We begin with a table of 7 crystals that contain gallium. It shows the isotopically pure lattice thermal conductivity at 300 K, volume per atom, minimum optical phonon frequency and band gap of each crystal, calculated in the unnamed code with r2SCAN.

| crystal | structure | lattice thermal conductivity at 300 K, single isotopes (W/(m K)) | volume per atom (Å³) | min. optical phonon at Γ (cm⁻¹) | band gap (eV) |
|---|---|---|---|---|---|
| Ga2O3 | C2/m | 17.74 | 10.50 | 111.33 | 3.023 |
| Ga4In3P7 | R3m | 36.61 | 22.58 | 37.42 | 1.203 |
| Ga4In3As7 | R3m | 16.21 | 25.20 | 29.83 | 0.179 |
| Ga2In4As3P3 | P3m1 | 17.45 | 25.20 | 32.74 | 0.403 |
| Ga4Sb3As | Amm2 | 22.44 | 27.31 | 46.47 | 0.000 |
| Ga3B2P5 | R3m | 34.96 | 16.73 | 68.94 | 0.843 |
| Al4GaP5 | I-4 | 44.13 | 20.50 | 142.69 | 1.923 |

In most cases, a crystal whose volume per atom is larger has a band gap that is smaller. The trend does not hold for Ga4In3P7 and Ga3B2P5. Although the volume per atom of Ga4In3P7 is larger (22.58 Å³ compared with 16.73 Å³), its band gap of 1.203 eV is larger than the 0.843 eV of Ga3B2P5. The volume per atom ranges from 10.50 Å³ for Ga2O3 to 27.31 Å³ for Ga4Sb3As. Of the crystals in the table, 3 contain arsenic. Their mean volume per atom is 25.90 Å³, whereas the remaining crystals have a mean of 17.58 Å³.